### Computed band gap and volume per atom of crystals of space group R3m that contain sulfur

For each of 10 crystals of space group R3m that contain sulfur, the band gap and volume per atom were calculated with PBEsol in VASP and entered in the table below.

```json
[
  {"crystal": "MgZn3S4", "band gap (eV)": 2.2, "volume per atom (Å³)": 20.0},
  {"crystal": "Mg5TeS4", "band gap (eV)": 1.1, "volume per atom (Å³)": 24.4},
  {"crystal": "Cd8Se5S3", "band gap (eV)": 0.5, "volume per atom (Å³)": 26.9},
  {"crystal": "In4CdP4S", "band gap (eV)": 0.5, "volume per atom (Å³)": 25.3},
  {"crystal": "AgBS2", "band gap (eV)": 0.4, "volume per atom (Å³)": 15.9},
  {"crystal": "Ge4SeS7", "band gap (eV)": 0.0, "volume per atom (Å³)": 19.5},
  {"crystal": "MgCu4SeS4", "band gap (eV)": 0.0, "volume per atom (Å³)": 18.5},
  {"crystal": "Sn4Te3SeS4", "band gap (eV)": 0.0, "volume per atom (Å³)": 27.1},
  {"crystal": "Ge4Te3SeS4", "band gap (eV)": 0.0, "volume per atom (Å³)": 23.3},
  {"crystal": "CdHg3S4", "band gap (eV)": 0.0, "volume per atom (Å³)": 25.3}
]
```

Sn4Te3SeS4 shows the largest volume per atom in the table (27.1 Å³), AgBS2 the smallest (15.9 Å³). No clear relation between the band gap and the volume per atom appears in this table. The 3 crystals that contain cadmium have a mean volume per atom of 25.8 Å³, the remainder one of 21.2 Å³.